# Exercise: comparing volume per atom, density and formation energy across crystals that contain magnesium

Here we look at 16 crystals that contain magnesium. Their volume per atom, density and formation energy were calculated with PET-OMat-S, using UPET, and are collected in the table.

| crystal | structure | volume per atom (Å³) | density (g/cm³) | formation energy (eV/atom) |
|---|---|---|---|---|
| Mg3Zn2Cd5Se4S6 | P1 | 25.294 | 4.18 | -0.865 |
| MgPbTeSe | R3m | 28.140 | 6.46 | -0.723 |
| MgSiSe3 | R-3 | 21.740 | 4.42 | -0.581 |
| Mg5Hg2TeS6 | R3m | 25.628 | 3.90 | -0.943 |
| Na2MgSn | P6_3/mmc | 28.078 | 2.79 | -0.211 |
| MgHg4Te5 | I-4m2 | 36.482 | 6.67 | -0.300 |
| Mg4Si2GeSnN8 | P1 | 11.974 | 3.96 | -0.859 |
| MgZn2N2 | P-3m1 | 11.249 | 5.41 | -0.217 |
| Mg6Te5S | Cm | 32.322 | 3.49 | -0.948 |
| MgGeP2 | Pna2_1 | 22.641 | 2.91 | -0.326 |
| Mg2Si2As3P | C2 | 23.335 | 3.21 | -0.332 |
| Mg2HgSn2S5 | I4/mmm | 21.808 | 4.93 | -0.705 |
| Mg2SiGeN4 | P2_1 | 11.443 | 3.72 | -0.926 |
| Mg2PtPb | P6_3/mmc | 21.012 | 8.91 | -0.365 |
| Li3MgAg4 | Im-3m | 16.864 | 5.87 | -0.237 |
| MgAgSb | half-Heusler | 23.462 | 5.99 | -0.220 |

In this table, the density and the formation energy show no clear relation. Splitting the table helps: the 3 crystals that contain germanium average 3.53 g/cm³ in density, while the others average 5.09 g/cm³.